# Crystals of space group P-4m2 that contain phosphorus: elastic constant C33, longitudinal speed of sound, transverse speed of sound and lattice parameter a

Here are 7 crystals of space group P-4m2 that contain phosphorus together with their elastic constant C33, longitudinal speed of sound, transverse speed of sound and lattice parameter a. These values are calculated, not measured: the method is PET-OMAD-S+D3(BJ), and the program is UPET 0.3.1.

| crystal | C33 (GPa) | longitudinal speed of sound (km/s) | transverse speed of sound (km/s) | a (Å) |
|---|---|---|---|---|
| AlB3P4 | 285.41 | 9.3 | 5.5 | 3.2761 |
| AlGa3P4 | 124.18 | 6.2 | 3.4 | 3.8173 |
| Ga2AsP | 111.32 | 5.1 | 2.8 | 3.8836 |
| Al2AsP | 111.54 | 6.4 | 3.5 | 3.9070 |
| GaInP2 | 110.62 | 5.1 | 2.7 | 3.9504 |
| AlIn3P4 | 100.05 | 5.2 | 2.7 | 4.0426 |
| In2AsP | 86.90 | 4.3 | 2.3 | 4.1881 |

The largest lattice parameter a in the table belongs to In2AsP (4.1881 Å). The smallest belongs to AlB3P4 (3.2761 Å). Now compare elastic constant C33 with lattice parameter a. On the whole, the crystals with a higher elastic constant C33 are the ones whose lattice parameter a is smaller. A departure from this is found for Al2AsP and Ga2AsP. Although the elastic constant C33 of Al2AsP is higher (111.54 GPa versus 111.32 GPa), its lattice parameter a is larger (3.9070 Å versus 3.8836 Å). The series Al2AsP 3.9070 Å, Ga2AsP 3.8836 Å, In2AsP 4.1881 Å changes only one element, moving down a group, but the lattice parameter a neither rises nor falls throughout. Splitting the table helps here. The 3 crystals that contain indium average 4.0604 Å in lattice parameter a, while the rest average 3.7210 Å.